Each of the 12 sheets that contain niobium in the table was calculated with PBE+D3(BJ) in VASP, and the rows give the resulting mean nearest-neighbour distance and work function.

| crystal | form | mean nearest-neighbour distance (Å) | work function (eV) |
|---|---|---|---|
| NbWSeS3 | 2 layers | 2.4390 | 5.9 |
| NbVS4 | single layer | 2.3930 | 5.9 |
| ScNbS4 | 3 layers | 2.4591 | 6.1 |
| NbSeS | single layer | 2.5118 | 5.8 |
| Nb5S8 | single layer | 2.4555 | 6.0 |
| NbO2 | 2 layers | 2.0764 | 7.1 |
| NbWSe2S2 | single layer | 2.4644 | 5.6 |
| NbWSe4 | 2 layers | 2.5688 | 5.4 |
| Nb2CS2 | 2 layers | 2.3275 | 5.6 |
| HfNbS4 | single layer | 2.4908 | 5.4 |
| NbMoSe4 | 2 layers | 2.5493 | 5.5 |
| NbSnTe2Se2 | single layer | 2.6871 | 5.1 |

No crystal here exceeds NbO2 in work function, which reaches 7.1 eV, and none falls below NbSnTe2Se2, which comes to 5.1 eV. As a rule, where the mean nearest-neighbour distance is larger, the work function is smaller. ScNbS4 and Nb2CS2 go against this tendency: ScNbS4 has the larger mean nearest-neighbour distance (2.4591 Å against 2.3275 Å), yet its work function is larger, 6.1 eV against 5.6 eV.